Listed below are 14 crystals with the wurtzite structure together with their band gaps, as calculated in VASP at the HSE03 level. Note for reference: the atomic positions and cells were relaxed with PBEsol before these calculations were run. The column of mean atomic masses needs no calculation, since it comes straight from the formula.

<table>
<tr><th>crystal</th><th>mean atomic mass (u)</th><th>band gap (eV)</th></tr>
<tr><td>BeO</td><td>12.51</td><td>9.2</td></tr>
<tr><td>MgS</td><td>28.18</td><td>4.3</td></tr>
<tr><td>InAs</td><td>94.87</td><td>0.3</td></tr>
<tr><td>InSb</td><td>118.29</td><td>0.3</td></tr>
<tr><td>LiI</td><td>66.92</td><td>5.3</td></tr>
<tr><td>MgO</td><td>20.15</td><td>4.8</td></tr>
<tr><td>InN</td><td>64.41</td><td>0.5</td></tr>
<tr><td>MgTe</td><td>75.95</td><td>3.1</td></tr>
<tr><td>HgSe</td><td>139.78</td><td>0.0</td></tr>
<tr><td>MgSe</td><td>51.64</td><td>3.4</td></tr>
<tr><td>GaSb</td><td>95.74</td><td>0.6</td></tr>
<tr><td>GaN</td><td>41.87</td><td>3.0</td></tr>
<tr><td>AlN</td><td>20.49</td><td>5.3</td></tr>
<tr><td>ZnTe</td><td>96.49</td><td>2.1</td></tr>
</table>

The largest band gap in the table belongs to BeO, at 9.2 eV, and the smallest to HgSe, at 0.0 eV. As a general trend, a crystal with a higher mean atomic mass tends to have a smaller band gap. One case running against this is LiI, whose mean atomic mass (66.92 u) exceeds that of GaN (41.87 u) while its band gap (5.3 eV) is larger than that of GaN (3.0 eV). A further exception is MgTe, which has a higher mean atomic mass than InN (75.95 u compared with 64.41 u) but a larger band gap (3.1 eV compared with 0.5 eV). Averaged over the 3 crystals that contain indium, the band gap is 0.4 eV. For the remaining crystals it is 3.7 eV. Down the group, the band gap falls steadily: AlN 5.3 eV, GaN 3.0 eV, InN 0.5 eV.